Calculated values of maximum zone-centre phonon frequency without LO shift and elastic constant C44 for crystals of space group P-6m2

The table below lists the maximum zone-centre phonon frequency without LO shift and elastic constant C44 of 9 crystals of space group P-6m2, which I calculated with PET-OMAD-S in UPET.

<table>
<tr><th>crystal</th><th>max. phonon at Γ, no LO shift (cm⁻¹)</th><th>C44 (GPa)</th></tr>
<tr><td>BaAgAs</td><td>169.58</td><td>20</td></tr>
<tr><td>Sc3Hf</td><td>174.44</td><td>29</td></tr>
<tr><td>RbSr2AsI2</td><td>180.50</td><td>16</td></tr>
<tr><td>Ti6ZnSn</td><td>273.25</td><td>68</td></tr>
<tr><td>Ta3MoN4</td><td>590.46</td><td>183</td></tr>
<tr><td>Mo2BAs</td><td>601.90</td><td>185</td></tr>
<tr><td>Mo2SiC</td><td>636.17</td><td>212</td></tr>
<tr><td>Sc2CuSiN4</td><td>641.72</td><td>56</td></tr>
<tr><td>HfNbC2</td><td>682.56</td><td>15</td></tr>
</table>

For these crystals, knowing the maximum zone-centre phonon frequency without LO shift says little about the elastic constant C44. The lowest maximum zone-centre phonon frequency without LO shift in this set is that of BaAgAs (169.58 cm⁻¹), and the highest is that of HfNbC2 (682.56 cm⁻¹).